We use the unnamed code with r2SCAN+rVV10 to calculate the Debye temperature, Young's modulus and mean nearest-neighbour distance of 6 crystals that contain nitrogen. The table shows the results.

```
crystal            elastic Debye temperature (K)  Young's modulus (GPa)  mean nearest-neighbour distance (Å)
Ba2SiN2Cl2 (C2/m)                            209                   34.0                                2.360
YIn2N3 (P-3m1)                               510                  254.0                                2.358
YScInN3 (P3m1)                               600                  283.4                                2.313
GaAlN2 (P-4m2)                               752                  303.3                                1.903
GaAlN2 (P3m1)                                755                  305.7                                1.903
Sc3GaN4 (Pmmm)                               814                  364.3                                2.192
```

The Debye temperature and the mean nearest-neighbour distance mostly move in opposite directions: a higher Debye temperature usually comes with a smaller mean nearest-neighbour distance. The trend breaks for Sc3GaN4 and GaAlN2 (P-4m2). Although the Debye temperature of Sc3GaN4 is higher (814 K, compared with 752 K for GaAlN2 (P-4m2)), the mean nearest-neighbour distance of Sc3GaN4 is larger (2.192 Å, compared with 1.903 Å).